# Crystals of space group C2/m: formation energy, maximum atomic spin moment and band gap on the k-point mesh

Calculations with PBE+U in VASP 6.6.1 gave the formation energy, maximum atomic spin moment and band gap on the k-point mesh shown here for 20 crystals of space group C2/m. A gap below 0.1 eV counts as zero. Unlike the other quantities, the mean atomic mass requires no calculation beyond the formula.

| crystal | formation energy (eV/atom) | mean atomic mass (u) | max. spin moment of an atom (μB) | gap on the k-point mesh (eV) |
|---|---|---|---|---|
| Cs2NaMnF6 | −2.993 | 45.77 | 3.82 | 1.6 |
| VMn2MoO8 | −2.125 | 32.06 | 4.41 | 0.0 |
| V4Bi2O11 | −2.234 | 46.92 | 1.06 | 1.1 |
| MgV2Co2O8 | −2.180 | 28.62 | 2.71 | 2.2 |
| CrFe2CoO6 | −1.617 | 31.86 | 4.24 | 0.2 |
| NaZr2MnF11 | −3.786 | 31.29 | 4.69 | 4.4 |
| Rb2MgFe3F12 | −2.970 | 32.82 | 4.42 | 0.0 |
| KLi7Mn2O6 | −1.936 | 18.35 | 4.45 | 1.2 |
| Na2Fe2O3F2 | −2.104 | 27.07 | 4.18 | 3.1 |
| RbCoW2O8 | −1.945 | 53.34 | 3.18 | 1.3 |
| Ti2V2Sb2O11 | −2.548 | 36.30 | 1.14 | 0.0 |
| Na2Ti4Cr2O13 | −2.858 | 26.16 | 2.38 | 0.0 |
| Li4TiNi3O8 | −2.012 | 23.73 | 1.56 | 0.0 |
| TiCrBiO5 | −2.359 | 48.60 | 2.93 | 2.0 |
| K2Cr9O19 | −1.878 | 28.34 | 2.61 | 0.0 |
| Mg2VFe3O8 | −2.270 | 28.22 | 4.30 | 1.4 |
| Li2V4O11 | −2.336 | 23.16 | 0.00 | 1.5 |
| VMn3Cu4O8 | −1.476 | 37.37 | 4.51 | 0.0 |
| Ti2FeAgF11 | −3.152 | 31.23 | 3.80 | 1.5 |
| Li4Fe3CoO8 | −1.903 | 23.89 | 4.28 | 1.9 |

Between maximum atomic spin moment and band gap on the k-point mesh there is no evident correlation here.